For 13 crystals with the half-Heusler structure I have computed the density of states near the Fermi level, degree of spin polarisation near the Fermi level and maximum atomic spin moment with r2SCAN, using GPAW 26.7.0. The results are collected in the table below.

```
crystal  DOS within 0.2 eV of the Fermi level (states/eV per atom)  degree of spin polarisation (%)  max. spin moment of an atom (μB)
VPtSi                                                        0.647                            100.0                              1.08
CuClF                                                        1.361                            100.0                              0.59
AlCoNi                                                       1.387                             72.0                              1.84
AlCoCu                                                       1.235                             67.5                              1.59
HfCoSi                                                       0.906                             67.1                              0.59
CoNiSi                                                       1.148                             63.7                              1.73
AlCoAg                                                       0.955                             60.0                              1.93
TiCuMo                                                       0.377                             52.5                              1.42
AlCoRu                                                       0.703                             46.7                              2.04
MnPtSb                                                       0.298                             44.6                              4.03
NiMoSi                                                       0.426                             36.0                              1.34
MnAuSb                                                       0.256                             11.2                              4.29
TiVSi                                                        0.854                              5.3                              2.53
```

There is a tendency, though not a strict one, for the density of states near the Fermi level to increase with the degree of spin polarisation near the Fermi level. Consider VPtSi and CoNiSi. The degree of spin polarisation near the Fermi level is 100.0 % for VPtSi and 63.7 % for CoNiSi, so VPtSi has the higher degree of spin polarisation near the Fermi level. Its density of states near the Fermi level, however, is lower: 0.647 states/eV per atom, as against 1.148 states/eV per atom. If I take only the 6 crystals that contain cobalt, the mean density of states near the Fermi level comes to 1.056 states/eV per atom. The remaining crystals give a mean of 0.603 states/eV per atom.